Below are minimum direct gaps for 12 crystals that contain barium. The values were computed with PBE, using ABINIT 10.8.3. All crystal structures come from a prior relaxation with r2SCAN. Mean atomic mass is fixed by the formula and is not a calculated quantity.

```
crystal     structure  minimum direct gap (eV)  mean atomic mass (u)
BaSr2Cl6          P-6                     4.60                 58.36
BaCaHf2O6        Amm2                     4.00                 63.04
Ba3SrTa2O9   P6_3/mmc                     3.97                 67.03
BaCaZrHfO6         Pm                     3.73                 54.31
Ba3Ta2PbO9   P6_3/mmc                     3.23                 75.01
Ba2TiSnO6       Fm-3m                     2.98                 53.72
BaTiO3            R3m                     2.70                 46.64
Ba2HfTiO6       Fm-3m                     2.43                 59.70
BaSe        rock salt                     2.17                108.15
BaSrTi2O6      P4/mmm                     2.09                 41.67
BaSrTi2O6       Fm-3m                     1.85                 41.67
BaPCl              Cc                     0.81                 67.92
```

Minimum direct gap and mean atomic mass show no clear relation in this table. The largest minimum direct gap belongs to BaSr2Cl6, at 4.60 eV. The smallest belongs to BaPCl, at 0.81 eV.